The following density of states near the Fermi level and work function of 7 films with (11-20) faces that contain scandium were calculated with SIESTA at the PBE level. Before these calculations, all structures had been relaxed with PBEsol.

| crystal | crystal structure | film | DOS within 0.2 eV of the Fermi level (states/eV per atom) | work function (eV) |
|---|---|---|---|---|
| YSc(11-20) | WC type | 6.9 Å | 1.8 | 2.18 |
| Sc4CdPb(11-20) | P-6m2 | 10.0 Å | 1.4 | 3.09 |
| Sc2V(11-20) | P-6m2 | 11.7 Å | 1.1 | 3.04 |
| Ca2MgScSi2(11-20) | – | 9 Å, Sc at the surface | 0.9 | 2.78 |
| Y2Sc2Si3(11-20) | P-6m2 | 9.4 Å | 0.7 | 3.25 |
| Sc3Zr2B10(11-20) | – | 8 Å, Zr at the surface | 0.5 | 3.56 |
| ScP(11-20) | P6_3/mmc | 9.2 Å | 0.3 | 3.89 |

Crystals with a higher density of states near the Fermi level mostly have a smaller work function, though not without exception. Compare Sc4CdPb(11-20) with Ca2MgScSi2(11-20): the density of states near the Fermi level is 1.4 states/eV per atom against 0.9 states/eV per atom, while the work function is 3.09 eV against 2.78 eV, so the work function of Sc4CdPb(11-20) is larger despite its higher density of states near the Fermi level. YSc(11-20) has the highest density of states near the Fermi level in the table (1.8 states/eV per atom), and ScP(11-20) has the lowest density of states near the Fermi level (0.3 states/eV per atom).